# Table of density and volume per atom for crystals that contain niobium

We calculate the density and volume per atom of 18 crystals that contain niobium with PBE in VASP, and the table below gives the results. We add the mean atomic mass from the formula. It is not a result of the calculations.

| crystal | structure | density (g/cm³) | volume per atom (Å³) | mean atomic mass (u) |
|---|---|---|---|---|
| Nb2PdSe5 | P1 | 3.99 | 35.71 | 86 |
| SrNb | R-3m | 5.69 | 26.33 | 90 |
| Zr2NbTe4 | P-4m2 | 7.16 | 26.04 | 112 |
| NbAg4 | Im-3m | 7.33 | 23.76 | 105 |
| HfNbSe4 | P-6m2 | 7.68 | 21.15 | 98 |
| NbW2 | rutile | 12.09 | 21.09 | 154 |
| Nb2SiO2 | F222 | 3.90 | 20.91 | 49 |
| Nb3Si2O | I4/mmm | 5.12 | 18.95 | 58 |
| Nb2PdS2 | P-3m1 | 6.33 | 18.69 | 71 |
| LiNbO3 | P6/mmm | 2.93 | 16.74 | 30 |
| LaNb2N2 | I4/mmm | 7.91 | 14.82 | 71 |
| NbP3 | I4/mmm | 5.21 | 14.80 | 46 |
| KLaZrNbO6 | F-43m | 5.50 | 13.83 | 46 |
| ZrNb2N4 | P-1 | 6.41 | 12.33 | 48 |
| NbAl2B3 | Cmmm | 4.57 | 10.85 | 30 |
| Ta2NbN3 | Immm | 12.72 | 10.81 | 83 |
| NbSiO4 | P6/mmm | 5.33 | 9.61 | 31 |
| NbH8 | I4/mmm | 2.23 | 8.37 | 11 |

The volume per atom is largest for Nb2PdSe5, at 35.71 Å³, and smallest for NbH8, at 8.37 Å³. We see volume per atom and mean atomic mass move together in most rows: a crystal with a larger volume per atom usually has a higher mean atomic mass. The tendency does not hold for LiNbO3 and Ta2NbN3. Although LiNbO3 has the larger volume per atom of the two, 16.74 Å³ against 10.81 Å³, its mean atomic mass of 30 u is lower than the 83 u of Ta2NbN3. We find nearly the same volume per atom for NbW2 and Nb2SiO2, 21.09 Å³ and 20.91 Å³, while their values of mean atomic mass, 154 u and 49 u, differ clearly. Because PBE usually gives slightly larger volumes than measured, its densities are slightly too low.